# Calculated densities of states near the Fermi level for crystals that contain bismuth

The table below lists densities of states near the Fermi level for 9 crystals that contain bismuth, calculated with PBE in CP2K 2026.2. Crystal structures were relaxed beforehand with PBEsol. The mean atomic mass needs no calculation. It is fixed by the formula.

```
crystal             DOS within 0.2 eV of the Fermi level (states/eV per atom)  mean atomic mass (u)
Sr2NbBiO6 (P4/mmm)                                                      0.132                  57.3
TiAlBi2O6 (R-3)                                                         0.323                  58.9
VPb2BiO6 (P4/mmm)                                                       0.100                  77.0
NbPb2BiO6 (P4/mmm)                                                      0.194                  81.2
TaPb2BiO6 (P4/mmm)                                                      0.178                  90.0
InNi2AgBi (P3m1)                                                        0.363                 109.8
Zn2Bi (I4_1/amd)                                                        0.420                 113.2
Hf3Bi2S3 (P-62m)                                                        0.224                 131.2
AuPdSn6Bi2 (C2)                                                         0.433                 143.4
```

AuPdSn6Bi2 has the highest density of states near the Fermi level, 0.433 states/eV per atom, and VPb2BiO6 the lowest, 0.100 states/eV per atom. Crystals with a higher density of states near the Fermi level mostly have a higher mean atomic mass as well. TiAlBi2O6 and TaPb2BiO6 run against this tendency. TiAlBi2O6 has the higher density of states near the Fermi level, 0.323 states/eV per atom against 0.178 states/eV per atom, yet its mean atomic mass is lower: 58.9 u against 90.0 u. Replacing one element by the next heavier one in its group shifts density of states near the Fermi level without a steady trend: VPb2BiO6 0.100 states/eV per atom, NbPb2BiO6 0.194 states/eV per atom, TaPb2BiO6 0.178 states/eV per atom. The 5 entries that contain oxygen have an average density of states near the Fermi level of 0.185 states/eV per atom, compared with 0.360 states/eV per atom for all other entries.